Below are calculated density of states near the Fermi level and maximum zone-centre phonon frequency without LO shift for 12 crystals of two elements. Method: rev-vdW-DF2, program: Quantum ESPRESSO 7.5.

```
crystal   structure  DOS within 0.2 eV of the Fermi level (states/eV per atom)  max. phonon at Γ, no LO shift (cm⁻¹)
NiHg      CsCl type                                                       0.60                                175.85
GaNi      CsCl type                                                       0.43                                200.84
CdO       rock salt                                                       0.25                                249.86
InAg3    Cu3Au type                                                       0.30                                149.99
AuO2           R-3m                                                       0.81                                454.53
ZrTe2     CdI2 type                                                       0.32                                215.37
InCd3    Cu3Au type                                                       0.36                                122.45
TaSe2     CdI2 type                                                       0.52                                262.00
YPt3     Cu3Au type                                                       0.67                                197.14
CdTe      rock salt                                                       0.44                                 76.48
SnS          P6_3mc                                                       0.08                                262.71
NbC       rock salt                                                       0.37                                529.27
```

Of all the crystals here, CdTe has the lowest maximum zone-centre phonon frequency without LO shift, 76.48 cm⁻¹, and NbC the highest, 529.27 cm⁻¹. There is no clear trend linking maximum zone-centre phonon frequency without LO shift to density of states near the Fermi level among these crystals. The 3 crystals that contain cadmium have a mean maximum zone-centre phonon frequency without LO shift of 149.60 cm⁻¹, the others one of 271.97 cm⁻¹.